### Mean nearest-neighbour distance, formation energy and density of crystals of three elements

The following table contains calculated values of mean nearest-neighbour distance, formation energy and density for 20 crystals of three elements. The calculations were carried out in SevenNet with SevenNet-0+D3(BJ). The mean atomic mass in the table is not a result of the calculations. It follows directly from the formula.

| crystal | structure | mean nearest-neighbour distance (Å) | formation energy (eV/atom) | mean atomic mass (u) | density (g/cm³) |
|---|---|---|---|---|---|
| SiCO4 | P-6m2 | 1.428 | −1.72 | 17.35 | 2.122 |
| InB5N6 | Amm2 | 1.497 | −0.66 | 21.08 | 3.166 |
| SiGeO4 | R-3m | 1.652 | −2.14 | 27.45 | 2.401 |
| SnSiO4 | Imm2 | 1.700 | −2.05 | 35.13 | 2.756 |
| GaInO3 | R3m | 2.004 | −1.83 | 46.51 | 6.558 |
| Zn2SnO4 | spinel | 2.029 | −1.51 | 44.78 | 6.299 |
| ZnSnO3 | R3m | 2.046 | −1.51 | 46.42 | 6.410 |
| ZnSnO2 | Imma | 2.081 | −1.23 | 54.02 | 5.623 |
| LaSc3O6 | Imm2 | 2.091 | −3.58 | 36.98 | 4.908 |
| CdSnO2 | Cm | 2.145 | −1.19 | 65.78 | 5.905 |
| InClO | Fddd | 2.312 | −1.30 | 55.42 | 5.694 |
| GaInS2 | P6_3mc | 2.440 | −0.64 | 62.17 | 4.308 |
| Al4SbAs3 | Cm | 2.468 | −0.34 | 56.81 | 3.915 |
| ReTeS | F-43m | 2.493 | −0.46 | 115.29 | 9.037 |
| GaGeTe | R-3m | 2.521 | −0.23 | 89.98 | 5.313 |
| TiNiSn | half-Heusler | 2.543 | −0.58 | 75.09 | 7.388 |
| LiScBr4 | Cmmm | 2.634 | −1.89 | 61.92 | 3.851 |
| Sn2Se3S | C2/m | 2.684 | −0.45 | 84.40 | 5.784 |
| Mg6SiGe2 | Immm | 2.720 | −0.23 | 35.46 | 2.820 |
| BiSI | Pnma | 2.827 | −0.66 | 122.65 | 6.822 |

The lowest density in this set, 2.122 g/cm³, belongs to SiCO4, and the highest density, 9.037 g/cm³, belongs to ReTeS. When the crystals are compared in pairs, the one with the higher mean atomic mass usually also has the higher density. Not all crystals follow the trend, as GaInS2 and Zn2SnO4 show. The mean atomic mass is higher for GaInS2 (62.17 u versus 44.78 u), but the density of GaInS2, 4.308 g/cm³, is lower than that of Zn2SnO4, 6.299 g/cm³. Heavier atoms are found in GaInS2 than in Zn2SnO4, and still GaInS2 has the lower density. The larger volume per atom accounts for this: 23.964 Å³ in GaInS2, against 11.806 Å³ in Zn2SnO4. A further exception is found for GaGeTe and GaInO3. The higher mean atomic mass is held by GaGeTe (89.98 u against 46.51 u), yet its density is lower: 5.313 g/cm³ compared with 6.558 g/cm³ for GaInO3. Although the atoms of GaGeTe are heavier, it is the less dense of the two. This is explained by the room they take up: the volume per atom is 28.124 Å³ for GaGeTe, compared with 11.776 Å³ for GaInO3. The table can be split into the 4 crystals that contain silicon and the rest. The mean density is 2.525 g/cm³ for the first group and 5.686 g/cm³ for the second.